### Table of films with (001) faces with density of states near the Fermi level and mean nearest-neighbour distance

10 films with (001) faces, each with its density of states near the Fermi level and mean nearest-neighbour distance. The numbers come from my PBE calculations in VASP.

| crystal | crystal structure | film | DOS within 0.2 eV of the Fermi level (states/eV per atom) | mean nearest-neighbour distance (Å) |
|---|---|---|---|---|
| Ni(001) | fcc | 19.3 Å | 1.73 | 2.47 |
| YScP2(001) | – | 11 Å, Y at the surface | 0.13 | 2.66 |
| TaC(001) | rock salt | 9.0 Å | 0.32 | 2.14 |
| WMo2(001) | Fmmm | 20.2 Å | 0.73 | 2.71 |
| IrW(001) | Pmma | 19.4 Å | 0.76 | 2.73 |
| WO2(001) | P4_2/mnm | 4.1 Å | 0.29 | 1.96 |
| Ag(001) | – | 10 Å, Ag at the surface | 0.26 | 2.91 |
| Cu2As(001) | P4/nmm | 17.8 Å | 0.41 | 2.53 |
| HfN(001) | rock salt | 11.3 Å | 0.31 | 2.22 |
| W7Mo2(001) | – | 14 Å, Mo at the surface | 0.71 | 2.71 |

The density of states near the Fermi level is highest for Ni(001), with 1.73 states/eV per atom, and lowest for YScP2(001), with 0.13 states/eV per atom. The mean nearest-neighbour distance and the density of states near the Fermi level show no clear connection here.